### On the volume per atom and minimum direct gap of crystals of two elements

Calculations with LAK in VASP provide the volume per atom and minimum direct gap of the 9 crystals of two elements gathered in the table below. The mean atomic mass is listed alongside the calculated values, although it follows simply from the composition given by the formula.

| crystal | volume per atom (Å³) | mean atomic mass (u) | minimum direct gap (eV) |
|---|---|---|---|
| SiO2 (P3_221) | 12.5 | 20 | 6.826 |
| BP (wurtzite) | 11.8 | 21 | 3.097 |
| TiO2 (P3_221) | 20.1 | 27 | 4.056 |
| Ge3N4 (P6_3/m) | 12.5 | 39 | 2.775 |
| Si3Ge (Fmm2) | 22.3 | 39 | 0.918 |
| SiGe5 (P3m1) | 23.5 | 65 | 0.711 |
| InAs (wurtzite) | 30.0 | 95 | 0.263 |
| YSb (zinc blende) | 43.8 | 105 | 1.856 |
| SrTe (rock salt) | 39.1 | 108 | 3.032 |

The mean atomic mass and the volume per atom tend to go together: where the mean atomic mass is higher, the volume per atom is mostly larger as well. The tendency does not hold everywhere. Compared with TiO2, Ge3N4 has the higher mean atomic mass (39 u against 27 u) but a volume per atom that is smaller, 12.5 Å³ against 20.1 Å³. The volumes per atom range from 11.8 Å³ for BP up to 43.8 Å³ for YSb.